**Calculated minimum direct gap and effective hole mass of crystals that contain phosphorus**

The following table gives the calculated minimum direct gap and effective hole mass of 8 crystals that contain phosphorus. The calculations were carried out with PBEsol in VASP. All calculations were performed on structures that had been relaxed with r2SCAN beforehand. Unlike the other quantities, the mean atomic mass follows from the formula and is not a calculated result.

```
crystal,structure,minimum direct gap (eV),mean atomic mass (u),hole mass (mₑ)
B4PN3,Cm,0.84,15,0.32
Al5InP6,Cm,1.46,36,0.33
Ba3BPO7,P6_3mc,3.48,47,1.91
Al6SbAs3P2,Cm,1.37,48,0.30
Ba3AlPO7,P6_3mc,3.37,48,1.35
Ba3GaPO7,P6_3mc,3.29,52,1.58
Zn2Ge2AsP3,C2,1.05,55,0.17
Al3InSb2P2,R3m,0.42,63,0.21
```

Crystals with a larger effective hole mass tend to have a larger minimum direct gap as well. Comparison of B4PN3 with Al6SbAs3P2 shows a departure from this pattern. The effective hole mass of B4PN3 is larger (0.32 mₑ compared with 0.30 mₑ), whereas its minimum direct gap is smaller (0.84 eV compared with 1.37 eV). A mean minimum direct gap of 3.38 eV is obtained for the 3 crystals that contain oxygen, as compared with 1.03 eV for the others. In the series Ba3BPO7 3.48 eV, Ba3AlPO7 3.37 eV, Ba3GaPO7 3.29 eV, in which a single element is replaced by the next one down its group, the minimum direct gap falls at each step.